Minimum direct gap, electron affinity and mean nearest-neighbour distance of films that contain silicon

The minimum direct gap, electron affinity and mean nearest-neighbour distance given here for 14 films that contain silicon are results of r2SCAN+D3(BJ) calculations carried out with the unnamed code.

\begin{tabular}{lrrrrr}
\hline
crystal & crystal structure & film & minimum direct gap (eV) & electron affinity (eV) & mean nearest-neighbour distance (Å) \\
\hline
Zn2SiO4(010) & Pbam & 14.0 Å & 2.610 & 3.2 & 1.83 \\
SiGeSnN4(010) & P2\_1/m & 7.8 Å & 0.480 & 5.4 & 1.77 \\
SiGeO4(010) & Cmmm & 6.1 Å & 3.374 & 5.0 & 1.77 \\
ZnSiN2(11-20) & P3m1 & 10.7 Å & 1.332 & 3.8 & 1.76 \\
Si6Sb2N4O3(010) & – & 8 Å, Sb at the surface & 1.733 & 2.7 & 1.75 \\
Si5Se2O8(10-10) & – & 7 Å, Se at the surface & 1.862 & 4.5 & 1.73 \\
SiC(100) & C2/m & 19.9 Å & 1.003 & 3.5 & 1.73 \\
Ga2SiGeO7(010) & Cm & 8.1 Å & 3.056 & 4.8 & 1.73 \\
SiO2(110) & rutile & 8.9 Å & 4.472 & 3.6 & 1.72 \\
Si6As2N4O3(010) & – & 8 Å, As at the surface & 1.331 & 3.9 & 1.71 \\
Si6P2N4O3(010) & – & 8 Å, P at the surface & 1.951 & 3.7 & 1.70 \\
Si5S2O8(10-10) & – & 7 Å, S at the surface & 1.823 & 5.1 & 1.68 \\
Si3N4(0001) & P6\_3/m & 7.3 Å & 2.414 & 3.5 & 1.67 \\
Si2N2O(010) & – & 8 Å, N at the surface & 3.672 & 3.2 & 1.64 \\
\hline
\end{tabular}

For these crystals, the minimum direct gap shows no clear dependence on the electron affinity. For the 3 crystals that contain germanium, the electron affinity averages 5.1 eV. The remaining crystals average 3.7 eV. SiGeSnN4(010) has the largest electron affinity of the table, 5.4 eV, and Si6Sb2N4O3(010) the smallest, 2.7 eV.